# Table of formation energy, bulk modulus and mean nearest-neighbour distance for crystals that contain tellurium

For 10 crystals that contain tellurium I have put together the formation energy, bulk modulus and mean nearest-neighbour distance below. None of these numbers are measured. They come from PET-OMAD-S calculations run in UPET. Calculations of this sort don't establish that each crystal can be made, and some of them exist only on paper.

```
crystal	formation energy (eV/atom)	bulk modulus (GPa)	mean nearest-neighbour distance (Å)
Pd2TeSe2S (P2_1)	-0.27	39.1	2.37
Zn8Te4Se3S (I-4m2)	-0.53	56.1	2.47
Zn3CdTe2Se2 (Cmm2)	-0.49	51.8	2.53
Pd2PtSnTe4 (P-1)	-0.26	57.6	2.64
LiAuTe (Fddd)	-0.41	26.0	2.66
PdTe2 (CdI2 type)	-0.34	75.8	2.71
LiTa2AgTe6 (C2/m)	-0.35	52.9	2.78
CaPdTe (I4_1md)	-1.03	65.3	2.80
Sc2GeTe4 (Cccm)	-0.80	47.7	2.89
Sr3SnTe4 (Pm-3m)	-1.37	36.9	3.27
```

Of the crystals in the table, PdTe2 has the highest bulk modulus (75.8 GPa) and LiAuTe the lowest bulk modulus (26.0 GPa). Knowing the formation energy of a crystal here tells you little about its bulk modulus. Averaged over the 4 crystals that contain palladium, the bulk modulus is 59.5 GPa. For the remaining crystals the mean is 45.2 GPa.